The Young's modulus and mean nearest-neighbour distance of 9 crystals of 5 elements follow. They were calculated with UPET, using PET-MAD-S 1.6.

```
crystal                Young's modulus (GPa)  mean nearest-neighbour distance (Å)
La4Cu2AgHgSb8 (I-42m)                   65.5                                3.002
MgZnCd6Hg2Te10 (Pm)                     33.6                                2.794
AlGa2InSb3As (Pm)                       69.0                                2.603
BaSrVGaO6 (F-43m)                      268.1                                2.078
Cs2K2Ag2BiSb (Pm)                       17.2                                3.246
Al2Ga3InAs4P2 (Pm)                      99.4                                2.418
Al3Ga3Bi2Sb3As (Cm)                     73.4                                2.598
Sr2Al3Ge3PbH3 (R3)                      75.6                                2.113
ZnCuPd2Ir4B4 (P1)                      200.4                                2.151
```

BaSrVGaO6 has the highest Young's modulus in the table, 268.1 GPa. Cs2K2Ag2BiSb has the lowest Young's modulus, 17.2 GPa. The mean nearest-neighbour distance and the Young's modulus tend to move in opposite directions. A larger mean nearest-neighbour distance usually comes with a lower Young's modulus. Compare La4Cu2AgHgSb8 and MgZnCd6Hg2Te10. The mean nearest-neighbour distance of La4Cu2AgHgSb8 is larger: 3.002 Å against 2.794 Å. But its Young's modulus is higher: 65.5 GPa against 33.6 GPa. Sr2Al3Ge3PbH3 and ZnCuPd2Ir4B4 have nearly the same mean nearest-neighbour distance: 2.113 Å and 2.151 Å. Their Young's modulus differs clearly: 75.6 GPa and 200.4 GPa. The mean Young's modulus is 56.3 GPa for the 4 crystals that contain antimony, and 135.4 GPa for the rest.